The mean nearest-neighbour distance and surface energy of 17 films that contain indium were calculated with PET-OMat-S, using UPET, and are given in the table.

| crystal | crystal structure | film | mean nearest-neighbour distance (Å) | surface energy (J/m²) |
|---|---|---|---|---|
| AlInBi2(11-20) | R-3m | 6.4 Å | 2.937 | 0.37 |
| GaIn4Bi5(100) | I-4m2 | 7.2 Å | 2.923 | 0.26 |
| InTe(101) | I4/mcm | 11.1 Å | 2.908 | 0.28 |
| Al2GaInTe3Se(010) | Immm | 5.8 Å | 2.795 | 0.08 |
| In2WMoAs2(100) | C2/m | 4.7 Å | 2.759 | 0.56 |
| AgInTe2(100) | P-42_1m | 7.3 Å | 2.755 | −0.01 |
| InAlSb2(11-20) | P3m1 | 4.5 Å | 2.696 | 0.34 |
| InCuTe2(110) | I-42d | 8.7 Å | 2.617 | 0.28 |
| InHgPSe(11-20) | R3m | 8.4 Å | 2.547 | 0.31 |
| AlGa2In2As5(11-20) | R3m | 6.2 Å | 2.512 | 0.53 |
| Ga2InAs3(11-20) | P3m1 | 8.2 Å | 2.505 | 0.46 |
| Al3GaInP5(11-20) | R3m | 5.9 Å | 2.373 | 0.80 |
| GdInN2(11-20) | R-3m | 5.2 Å | 2.288 | 1.63 |
| Sc3GaIn2N6(010) | C2/m | 14.4 Å | 2.170 | 1.75 |
| GaInSbN(11-20) | P3m1 | 5.8 Å | 2.154 | 0.29 |
| InN(110) | zinc blende | 10.7 Å | 2.147 | 1.31 |
| Al3InN4(11-20) | P3m1 | 4.8 Å | 1.875 | 1.77 |

Crystals with a higher surface energy mostly have a smaller mean nearest-neighbour distance, with some exceptions. Compare In2WMoAs2(100) and GaInSbN(11-20). In2WMoAs2(100) has a higher surface energy (0.56 J/m² vs 0.29 J/m²), but its mean nearest-neighbour distance is larger: 2.759 Å vs 2.154 Å. Likewise, AlInBi2(11-20) has a higher surface energy than AgInTe2(100) (0.37 J/m² vs. −0.01 J/m²) but a larger mean nearest-neighbour distance (2.937 Å vs. 2.755 Å). Surface energy is highest for Al3InN4(11-20) (1.77 J/m²) and lowest for AgInTe2(100) (−0.01 J/m²).